Calculated with GLLB-SC in GPAW, the band gaps of 12 crystals of space group C2/m are set out below. Before these calculations, the crystal structures were relaxed with PBE. The column of mean atomic mass follows directly from each formula rather than from the calculations.

| crystal | mean atomic mass (u) | band gap (eV) |
|---|---|---|
| SiGe4 | 63.7 | 0.5 |
| SiGe | 50.4 | 0.9 |
| YIn3N4 | 61.2 | 0.9 |
| Pb6SeS5 | 123.5 | 1.2 |
| NaCuO2 | 29.6 | 1.6 |
| Mg3Zn2Cd3S8 | 49.8 | 1.8 |
| AlIn2Cu3O6 | 45.3 | 1.9 |
| Al2S3 | 30.0 | 3.5 |
| In2Ge2O7 | 44.3 | 4.0 |
| ZrSi3O8 | 25.3 | 6.1 |
| LiNbO3 | 29.6 | 6.1 |
| Li2AlGaO4 | 21.8 | 7.4 |

The values of band gap span the interval between SiGe4, with 0.5 eV, and Li2AlGaO4, with 7.4 eV. Where the band gap is larger, the mean atomic mass is generally lower. Compare In2Ge2O7 with NaCuO2: the band gap is 4.0 eV for In2Ge2O7 and 1.6 eV for NaCuO2, so larger for In2Ge2O7, whereas the mean atomic mass of In2Ge2O7, 44.3 u, is higher than that of NaCuO2, 29.6 u. Of the crystals listed, 6 contain oxygen. Their mean band gap is 4.5 eV, compared with 1.5 eV for the others.